For each of 7 crystals that contain niobium, the file records the density and mean nearest-neighbour distance as calculated with r2SCAN+D3(BJ)-ATM+SOC using the unnamed code.

```
crystal  structure  density (g/cm³)  mean nearest-neighbour distance (Å)
NbN        WC type             8.22                                 2.23
Ta2NbN3        R32            12.81                                 2.22
Nb4CN2       I-4m2             8.10                                 2.17
TaNb2N3        R32            10.51                                 2.22
Nb2Pd       P4/nmm             9.60                                 2.74
NbAs        I4_1md             8.00                                 2.62
NbGe2       I4/mmm             8.20                                 2.76
```

Within this table, density and mean nearest-neighbour distance show no clear relationship. The values of density span from 8.00 g/cm³ (NbAs) up to 12.81 g/cm³ (Ta2NbN3). NbN (8.22 g/cm³) and NbGe2 (8.20 g/cm³) are almost matched in density, yet their mean nearest-neighbour distance differs noticeably, at 2.23 Å and 2.76 Å respectively.